**Results for films that contain germanium: electron affinity, ionisation energy and minimum direct gap**

This table gives calculated values, not measured ones: the electron affinity, ionisation energy and minimum direct gap of 11 films that contain germanium, obtained with HSE06 in VASP. A relaxation with PBE precedes these calculations and supplies the crystal structures.

```
crystal           crystal structure              film  electron affinity (eV)  ionisation energy (eV)  minimum direct gap (eV)
Si2GeSn(11-20)                 P3m1   4.1 Å, H-capped                    2.44                     5.9                    3.893
GeTe(11-20)                     R3m            10.5 Å                    4.11                     5.1                    1.044
Ge2N2O(110)                    Imm2             8.8 Å                    4.74                     7.7                    3.143
Sc2GeTe2Se2(010)               Imm2             8.7 Å                    3.82                     5.3                    1.534
SiGe4Sn(11-20)                 P3m1   8.3 Å, H-capped                    3.39                     4.9                    1.810
GeO2(0001)                   P3_121             7.7 Å                    5.33                     9.6                    4.267
GeSe2(110)                    I-42d             8.5 Å                    4.38                     6.8                    2.439
GeSnSb2Te5(010)                  Cm            12.4 Å                    4.01                     4.8                    0.797
Ge3N4(0001)                  P6_3/m             7.8 Å                    4.95                     6.8                    1.803
Si4GeSn(010)                   Imm2   8.1 Å, H-capped                    3.32                     4.9                    1.575
SiGe(100)                      Pnma  13.1 Å, H-capped                    3.52                     4.7                    1.230
```

The largest electron affinity belongs to GeO2(0001) (5.33 eV), the smallest to Si2GeSn(11-20) (2.44 eV). A higher ionisation energy tends to go with a larger electron affinity in this table. Counter to this tendency, the electron affinity of Si2GeSn(11-20) (2.44 eV) is smaller than that of GeSnSb2Te5(010) (4.01 eV), even though the ionisation energy of Si2GeSn(11-20) is higher (5.9 eV vs 4.8 eV).